We ran r2SCAN calculations in the unnamed plane-wave code for 9 crystals of two elements and report their density and volume per atom in the following table. The column with the mean atomic mass needs no calculation, since the formula fixes it.

| crystal | structure | density (g/cm³) | mean atomic mass (u) | volume per atom (Å³) |
|---|---|---|---|---|
| TiAl2 | Cmmm | 3.59 | 34 | 15.7 |
| TlF | Pbcm | 8.46 | 112 | 21.9 |
| SiC | Cmc2_1 | 3.22 | 20 | 10.3 |
| In3Sb | Cu3Au type | 7.06 | 117 | 27.4 |
| Al3Au | P4/mmm | 7.10 | 69 | 16.2 |
| WO | NiAs type | 15.42 | 100 | 10.8 |
| Ga2C3 | P-3m1 | 5.22 | 35 | 11.2 |
| BeSe | Cm | 4.25 | 44 | 17.2 |
| TiC3 | Cu3Au type | 4.25 | 21 | 8.2 |

At the top of the range in density sits WO with 15.42 g/cm³, and at the bottom SiC with 3.22 g/cm³. In most cases, the crystal with the higher mean atomic mass also has the higher density. Compare In3Sb and WO: In3Sb has a higher mean atomic mass, 117 u against 100 u, and still its density of 7.06 g/cm³ is lower than the 15.42 g/cm³ of WO. Although the atoms of In3Sb are heavier than those of WO, each one occupies 27.4 Å³ compared with 10.8 Å³. Since density is mean atomic mass over volume per atom, this larger volume is what makes In3Sb the less dense crystal. The 3 crystals that contain carbon have a mean density of 4.23 g/cm³, the others one of 7.65 g/cm³.